### Table: minimum direct gaps for crystals that contain oxygen

The minimum direct gaps shown in the table for 14 crystals that contain oxygen are not measured but computed, using PBEsol as implemented in FLEUR. The crystal structures were relaxed beforehand, with r2SCAN. Unlike the other columns, the mean atomic mass needs no calculation. The formula gives it.

| crystal | structure | mean atomic mass (u) | minimum direct gap (eV) |
|---|---|---|---|
| MgAl2O4 | spinel | 20.32 | 5.3 |
| LiAlO2 | P4_12_12 | 16.48 | 4.7 |
| YScO3 | P2_1/m | 36.37 | 4.2 |
| Ca2ZrHfO6 | P4/mmm | 44.59 | 3.7 |
| ZrO2 | P4_2/mnm | 41.07 | 3.6 |
| ZrHf2O6 | Immm | 60.47 | 3.4 |
| La2SO2 | P-3m1 | 68.38 | 3.1 |
| LaAgO2 | R-3m | 69.69 | 3.1 |
| Ta2O5 | Cmmm | 63.13 | 2.8 |
| ScTaO4 | P2_1/c | 48.32 | 2.7 |
| PbTeO3 | P2_1/m | 76.56 | 2.5 |
| HfTi3O8 | C222 | 37.51 | 2.2 |
| V2MoO8 | Cmm2 | 29.62 | 1.4 |
| CaCo2O4 | Pnma | 31.71 | 0.4 |

Look at the mean atomic mass and minimum direct gap columns side by side. No clear trend appears in this set.